## Substitution energy, change in volume per atom and distance to the site's neighbours calculated for point defects in crystals that contain rhenium

For 10 point defects in crystals that contain rhenium, the substitution energy, change in volume per atom and distance to the site's neighbours were obtained from PET-OMAD-S calculations in UPET 0.3.1 and are collected in the following table.

```
crystal     crystal structure                      defect  substitution energy (eV)  change in volume (%)  mean distance to neighbours (Å)
Re3MoTe4S4                R3m  Sb-doped, cell of 24 atoms                     0.337                 0.335                           2.7656
HgReO3       cubic perovskite  Ga-doped, cell of 40 atoms                    −0.734                −0.319                           1.9966
ReW2O9                   Cmmm  Nb-doped, cell of 24 atoms                    −1.088                 0.764                           1.9732
ReB2                 P6_3/mmc   S-doped, cell of 24 atoms                     3.058                 3.175                           2.0196
Re                        hcp  Mo-doped, cell of 36 atoms                     0.370                 0.190                           2.7576
Li2IrReO6                  R3  Nb-doped, cell of 40 atoms                    −2.924                 0.978                           1.9672
AlRe3                    Cmcm  Ga-doped, cell of 24 atoms                     0.279                 0.057                           2.6791
Re2C                 P6_3/mmc   S-doped, cell of 24 atoms                     0.931                 2.705                           2.2591
NbReSi                  P-62m  Sb-doped, cell of 27 atoms                     2.841                 3.477                           2.6796
ReMoO6                   P4mm  Ta-doped, cell of 32 atoms                    −2.233                 1.301                           1.9524
```

In most cases, the distance to the site's neighbours is larger where the substitution energy is higher. A deviation is observed for S-doped ReB2 compared with Sb-doped Re3MoTe4S4. Its substitution energy is higher (3.058 eV against 0.337 eV), but its distance to the site's neighbours (2.0196 Å) is smaller than that of Sb-doped Re3MoTe4S4 (2.7656 Å). The lowest substitution energy is obtained for Nb-doped Li2IrReO6, with −2.924 eV, and the highest for S-doped ReB2, with 3.058 eV. Neutral defects are assumed throughout, and the pure elements serve as the reservoir with which atoms are exchanged.